# Computed values of electron affinity, ionisation energy and minimum direct gap for films with (110) faces

Calculations with optB88-vdW, run in SIESTA 5.4.2, provide the electron affinity, ionisation energy and minimum direct gap of the 7 films with (110) faces listed below.

```
crystal        crystal structure                     film  electron affinity (eV)  ionisation energy (eV)  minimum direct gap (eV)
ZrSnS4(110)                 Imma                    5.1 Å                    5.09                   5.920                      1.0
Cd3Te2Se(110)                  –  14 Å, Se at the surface                    4.42                   5.375                      1.0
CdSnP2(110)                I-42d                    4.2 Å                    4.36                   5.627                      1.3
CdTe(110)                      –  14 Å, Te at the surface                    4.08                   5.206                      1.1
Si(110)                  diamond          7.7 Å, H-capped                    3.66                   5.020                      1.4
SiC(110)             zinc blende         15.4 Å, H-capped                    3.45                   5.297                      1.9
LiCl(110)              rock salt                    7.2 Å                    1.57                   6.778                      5.2
```

A larger minimum direct gap is usually accompanied by a smaller electron affinity in this table. Not every pair follows the trend. CdSnP2(110), whose minimum direct gap is larger than that of CdTe(110) (1.3 eV versus 1.1 eV), has an electron affinity of 4.36 eV, which is larger than the 4.08 eV found for CdTe(110). At the upper end of the range of electron affinities stands ZrSnS4(110) with 5.09 eV, and at the lower end LiCl(110) with 1.57 eV.